We calculated the minimum direct gap and formation energy of 11 crystals of space group P4/mmm that contain iodine. The method was PBEsol, and the runs were done in SIESTA. The mean atomic mass needs no calculation of this kind. You can read it off the formula.

```
crystal      minimum direct gap (eV)  formation energy (eV/atom)  mean atomic mass (u)
CsRbPb2I6                        1.2                     -1.2691                   139
CsRbSr2I6                        3.8                     -1.9516                   116
CsRbGe2I6                        0.3                     -1.1506                   113
CsRbCa2I6                        3.8                     -1.9240                   106
Cs3RbIBrCl2                      4.3                     -2.0917                    95
CsCuICl                          0.7                     -0.6376                    90
YBi2IO4                          1.7                     -2.0350                    87
RbAg3IBrCl2                      2.1                     -0.7064                    86
CsKICl                           4.0                     -1.9465                    84
CsNaICl                          3.4                     -1.7425                    80
BaNa4S2I2                        2.0                     -1.4450                    61
```

In the table, CsCuICl has the highest formation energy. That value is -0.6376 eV/atom. At the other end sits Cs3RbIBrCl2, with -2.0917 eV/atom. Now compare the minimum direct gap with the formation energy. Crystals whose minimum direct gap is larger mostly have a lower formation energy. This is a tendency, not a strict rule. Not every pair follows this. For CsRbCa2I6, the minimum direct gap is 3.8 eV, above the 1.7 eV of YBi2IO4. But the formation energy of CsRbCa2I6 is -1.9240 eV/atom, which is higher than the -2.0350 eV/atom of YBi2IO4. RbAg3IBrCl2 and CsRbPb2I6 are another case. Compare the minimum direct gap first: 2.1 eV for RbAg3IBrCl2 and 1.2 eV for CsRbPb2I6. So RbAg3IBrCl2 has the larger minimum direct gap. Now the formation energy: -0.7064 eV/atom for RbAg3IBrCl2 and -1.2691 eV/atom for CsRbPb2I6. So the formation energy of RbAg3IBrCl2 is higher, which goes against the tendency. Calculations like these do not tell us whether all of these crystals can be made. Some of them exist only on paper.